### Calculated maximum atomic spin moment and maximum gap near the Fermi level for point defects in crystals that contain oxygen

Entries: 8 point defects in crystals that contain oxygen. For each, maximum atomic spin moment and maximum gap near the Fermi level as calculated with DD-PBE0 (VASP). Structures relaxed beforehand with r2SCAN.

| crystal | crystal structure | defect | max. spin moment of an atom (μB) | max. gap near the Fermi level (eV) |
|---|---|---|---|---|
| Sr3AlO4F | I4/mcm | K-doped, cell of 36 atoms | 0.097 | 6.0 |
| AlAgSiO4 | I-4 | Ga-doped, cell of 35 atoms | 0.118 | 4.0 |
| ZnO | rock salt | Zn vacancy, cell of 31 atoms | 0.129 | 2.0 |
| Zr3TiO8 | I-42m | Bi-doped, cell of 24 atoms | 0.192 | 2.5 |
| HfO2 | Pca2_1 | H-doped, cell of 24 atoms | 0.192 | 3.8 |
| CaO | rock salt | As-doped, cell of 32 atoms | 0.377 | 3.6 |
| Ni2SiO4 | spinel | 12.5% C | 1.675 | 1.2 |
| Pt2Bi2O7 | Fd-3m | Cr-doped, cell of 44 atoms | 2.534 | 1.3 |

In most rows a larger maximum atomic spin moment goes with a smaller maximum gap near the Fermi level. Counterexample: maximum atomic spin moment of As-doped CaO is larger than that of the Zn vacancy in ZnO (0.377 μB, 0.129 μB), yet the maximum gap near the Fermi level of As-doped CaO is larger (3.6 eV, 2.0 eV). The largest maximum atomic spin moment belongs to Cr-doped Pt2Bi2O7 (2.534 μB) and the smallest to K-doped Sr3AlO4F (0.097 μB).